**Electron affinity, ionisation energy and minimum direct gap for a set of films that contain yttrium**

This table gathers calculated values of electron affinity, ionisation energy and minimum direct gap for 6 films that contain yttrium. The calculations used PBE and were run in SIESTA. The geometries used here come from earlier relaxations with r2SCAN.

<table>
<tr><th>crystal</th><th>crystal structure</th><th>film</th><th>electron affinity (eV)</th><th>ionisation energy (eV)</th><th>minimum direct gap (eV)</th></tr>
<tr><td>YSc4N5(100)</td><td>C2/m</td><td>18.8 Å</td><td>3.2</td><td>3.4</td><td>0.3</td></tr>
<tr><td>YN(110)</td><td>rock salt</td><td>6.9 Å</td><td>1.5</td><td>2.5</td><td>1.1</td></tr>
<tr><td>LaY3O6(11-20)</td><td>P3m1</td><td>7.4 Å</td><td>0.8</td><td>4.0</td><td>3.3</td></tr>
<tr><td>KYS2(11-20)</td><td>R-3m</td><td>6.1 Å</td><td>2.2</td><td>3.9</td><td>1.7</td></tr>
<tr><td>Ba2YNbO6(110)</td><td>Fm-3m</td><td>6.0 Å</td><td>2.1</td><td>4.7</td><td>2.7</td></tr>
<tr><td>YSc2In2N5(010)</td><td>Imm2</td><td>6.9 Å</td><td>2.8</td><td>3.7</td><td>0.9</td></tr>
</table>

In this set, the minimum direct gap spans 0.3 eV (YSc4N5(100)) to 3.3 eV (LaY3O6(11-20)). Crystals with a larger electron affinity tend to have a smaller minimum direct gap.

KYS2(11-20) and YN(110) go against this trend: KYS2(11-20) has the larger electron affinity of the two (2.2 eV against 1.5 eV), yet its minimum direct gap is larger (1.7 eV against 1.1 eV). The 3 crystals that contain nitrogen have a mean minimum direct gap of 0.8 eV, compared with 2.6 eV for the rest.